**Crystals that contain lead: formation energy, mean nearest-neighbour distance and density**

The calculations used PBEsol in Quantum ESPRESSO 7.5 and cover 18 crystals that contain lead. For each, the table gives the formation energy, mean nearest-neighbour distance and density.

```
crystal,formation energy (eV/atom),mean nearest-neighbour distance (Å),density (g/cm³)
AgPb3 (Cu3Au type),0.09,3.34,11.447
InCdPtPb (F-43m),0.06,3.03,12.240
Pb4Se3S (Pm-3m),-0.54,3.03,8.226
ScPb3Se4 (Pm-3m),-0.68,2.98,7.700
Pb2SeS (C2/m),-0.55,2.98,8.092
VPb2 (P6_222),0.52,2.96,11.683
Pb3TeSeS (I4mm),-0.45,2.94,8.116
SnPb (Pmma),0.18,2.88,7.142
ZnCu2PbSe4 (I-4),-0.29,2.43,6.348
Zn3HgPbS5 (R3m),-0.54,2.40,5.586
Zr2FePbO6 (P4/mmm),-2.10,2.20,6.529
TiTaPb2O6 (Fm-3m),-2.29,2.15,9.709
Sr2GePbO6 (Fm-3m),-2.01,2.10,7.108
Zr2HfPb3O9 (Pm),-2.58,2.09,8.685
ZrTiSnPb3O9 (Pm),-2.14,2.06,8.354
ZrTiPb2O6 (I4mm),-2.45,2.05,8.119
NbPbO3 (I4/m),-1.99,1.98,7.573
SrHf2Si6PbO18 (P312),-2.98,1.73,4.829
```

The mean nearest-neighbour distance is largest for AgPb3 and smallest for SrHf2Si6PbO18. A higher formation energy generally goes with a larger mean nearest-neighbour distance, although not in every case. The tendency does not hold for SnPb and Pb4Se3S. Although SnPb has a higher formation energy, 0.18 eV/atom compared with -0.54 eV/atom, its mean nearest-neighbour distance of 2.88 Å is smaller than the 3.03 Å of Pb4Se3S. A further exception is found for ZnCu2PbSe4 relative to ScPb3Se4. Its formation energy of -0.29 eV/atom is higher than the value of -0.68 eV/atom for ScPb3Se4. Its mean nearest-neighbour distance, however, is smaller, at 2.43 Å compared with 2.98 Å.